The data set contains 6 sheets that contain selenium. For each, the layer spacing and energy above the bulk were calculated with r2SCAN+D4, using the unnamed code.

```
crystal   layer spacing (Å)  energy above the bulk (J/m²)
In2TeSe              8.7142                         0.208
In2SeS               8.3644                         0.215
GaInSe2              8.3466                         0.226
Ga3InSe4             8.2107                         0.228
GaSe                 8.0737                         0.238
MgSbSe3              6.9190                         0.248
```

Within the table, the energy above the bulk is highest for MgSbSe3, at 0.248 J/m², and lowest for In2TeSe, at 0.208 J/m². Ranking the crystals by the layer spacing gives precisely the opposite sequence to ranking them by the energy above the bulk.